## Computed values of density and band gap for crystals that contain gallium

I used VASP with PBEsol to calculate the density and band gap for 12 crystals that contain gallium. The table gives the values I obtained.

```
crystal         structure  density (g/cm³)  band gap (eV)
Al3GaAs2P2           P3m1            3.484            1.3
Al7Ga2As6P3            Cm            3.650            1.3
SrAlGaGe2O8            P3            3.922            3.3
Al5GaSb6            P-4m2            4.429            0.9
AlGa6As3P4            R3m            4.438            1.0
Al2Ga3N5            I-4m2            5.028            2.5
GaIn2As3             Cmcm            5.718            0.0
Ga3InAs2N2           P3m1            5.910            0.0
Ga5Te3S2           I4/mmm            5.972            0.0
Ga5In2Sb5N2            Cm            6.654            0.0
Al2Ga2Bi3Sb            Pm            7.383            0.0
La2Al3Ga3PdPt3       P3m1            9.614            0.0
```

As far as I can see, the density tends to be lower where the band gap is larger, with some exceptions. An example that breaks the pattern is SrAlGaGe2O8 compared with Al3GaAs2P2. Its band gap (3.3 eV) is larger than that of Al3GaAs2P2 (1.3 eV), and still its density (3.922 g/cm³) is higher than the 3.484 g/cm³ of Al3GaAs2P2.

With PBEsol, calculated band gaps tend to be smaller than measured ones. Whether all of these crystals can be made is not something calculations of this kind can show, and some are known only on paper.